# Iodine-doped crystals: distance to the site's neighbours and change in volume per atom

For 14 iodine-doped crystals, the distance to the site's neighbours and change in volume per atom were calculated with MACE-MPA-0+D3(BJ), using MACE, and the results are collected in the table.

| crystal | crystal structure | defect | mean distance to neighbours (Å) | change in volume (%) |
|---|---|---|---|---|
| ScSbTeSe2 | R3m | I-doped, cell of 35 atoms | 3.1193 | 1.3 |
| Sb2Se3 | Pnma | I-doped, cell of 40 atoms | 3.1737 | 1.6 |
| KLiTe | P4/nmm | I-doped, −1% biaxial strain in the (001) plane, cell of 24 atoms | 3.1224 | 2.7 |
| Mo2TeSe2S | P3m1 | I-doped, cell of 24 atoms | 2.7760 | 4.3 |
| GaSe | P-6m2 | I-doped, −0.75% biaxial strain in the (0001) plane, cell of 32 atoms | 2.7356 | 0.3 |
| SnSe2 | CdI2 type | I-doped, cell of 27 atoms | 3.0490 | 3.5 |
| HfSnSe4 | P-3m1 | I-doped, cell of 24 atoms | 2.9827 | 2.2 |
| As2Te3 | C2/m | I-doped, cell of 30 atoms | 3.2017 | 0.7 |
| W4SeS7 | P3m1 | I-doped, cell of 48 atoms | 2.7179 | 1.6 |
| GaInTeSe | P-6m2 | I-doped, cell of 32 atoms | 2.9491 | 0.4 |
| ScAsTeSe2 | R3m | I-doped, cell of 35 atoms | 2.9413 | 1.1 |
| Ga2TeSe | Cm | I-doped, cell of 36 atoms | 2.8119 | 0.0 |
| WMoS4 | P-6m2 | I-doped, cell of 24 atoms | 2.7124 | 2.8 |
| ZrSe2 | CdI2 type | I-doped, cell of 27 atoms | 2.9843 | 2.3 |

- In the distance to the site's neighbours column, the top value is found for I-doped As2Te3 and the bottom value for I-doped WMoS4, 3.2017 Å and 2.7124 Å respectively.
- Between the change in volume per atom and the distance to the site's neighbours, no consistent trend can be seen here.
- Splitting the table into the 3 crystals that contain sulfur and the rest gives mean distance to the site's neighbours values of 2.7354 Å and 3.0065 Å.